### Substitution energy, distance to the site's neighbours and change in volume per atom in a set of point defects in crystals that contain tantalum

Here are 10 point defects in crystals that contain tantalum. The columns show substitution energy, distance to the site's neighbours and change in volume per atom. These are calculated values. The method is PBEsol, and the program is the unnamed code.

```
crystal   crystal structure                      defect  substitution energy (eV)  mean distance to neighbours (Å)  change in volume (%)
Ta3Pb                 Pm-3n  Zr-doped, cell of 32 atoms                      -0.3                            3.120                   0.7
TaPd3                I4/mmm  Ti-doped, cell of 36 atoms                      -0.6                            2.762                  -0.3
Ta2NbP3                Amm2   W-doped, cell of 30 atoms                       0.8                            2.489                  -0.7
TaAl4Ir5             P4/mmm  Nb-doped, cell of 40 atoms                       0.0                            2.852                   0.0
TaVC2                  R-3m  Mo-doped, cell of 28 atoms                       1.3                            2.192                  -0.5
TaNb3C4                Pmm2  Mo-doped, cell of 32 atoms                       1.1                            2.228                  -0.5
HfTa4C5                R-3m  Ti-doped, cell of 40 atoms                       0.2                            2.228                  -0.9
LiTaO3                  R3c  Ga-doped, cell of 40 atoms                       4.3                            2.042                   1.3
TaCo3            Cu3Au type  Zr-doped, cell of 32 atoms                       0.4                            2.580                   0.7
TaC               rock salt  Zr-doped, cell of 54 atoms                      -0.7                            2.267                   0.5
```

There is no clear trend between the change in volume per atom and the distance to the site's neighbours. High and low values are mixed. 4 of the crystals contain carbon. Their mean change in volume per atom is -0.3 %. For the others it is 0.3 %. The top value of the change in volume per atom belongs to Ga-doped LiTaO3: 1.3 %. The bottom value belongs to Ti-doped HfTa4C5: -0.9 %. Two conventions apply. The defects are neutral. Atoms are exchanged with the pure elements.